# Crystals with the rock-salt structure: calculated lattice parameter a, formation energy and density

Listed below are 14 crystals with the rock-salt structure together with their lattice parameter a, formation energy and density, as calculated with PET-MAD-S 1.6 using UPET. Unlike the other columns, the mean atomic mass is obtained from the formula rather than from the calculations.

| crystal | a (Å) | formation energy (eV/atom) | mean atomic mass (u) | density (g/cm³) |
|---|---|---|---|---|
| CsBr | 7.3136 | -2.13 | 106.41 | 3.61 |
| SnSb | 6.1230 | 0.03 | 120.23 | 6.96 |
| HgSe | 5.7628 | -0.11 | 139.78 | 9.70 |
| CdAs | 5.5948 | 0.07 | 93.67 | 7.11 |
| SnP | 5.5500 | 0.00 | 74.84 | 5.82 |
| InP | 5.4917 | -0.10 | 72.90 | 5.85 |
| PtSe | 5.2721 | -0.07 | 137.03 | 12.42 |
| NbP | 5.0751 | -0.65 | 61.94 | 6.29 |
| MoP | 4.9522 | 0.01 | 63.46 | 6.94 |
| HfC | 4.6415 | -1.12 | 95.25 | 12.65 |
| TaC | 4.4615 | -0.73 | 96.48 | 14.43 |
| MoN | 4.3301 | -0.11 | 54.98 | 9.00 |
| VC | 4.1444 | -0.58 | 31.48 | 5.87 |
| AlN | 4.0388 | -1.49 | 20.49 | 4.13 |

Among these crystals, CsBr has the largest lattice parameter a, at 7.3136 Å, and AlN the smallest, at 4.0388 Å. For most pairs of crystals, the one with the larger lattice parameter a also has the higher mean atomic mass. The trend does not hold for InP and TaC. Although the lattice parameter a of InP is larger, at 5.4917 Å compared with 4.4615 Å, its mean atomic mass is lower: 72.90 u against 96.48 u.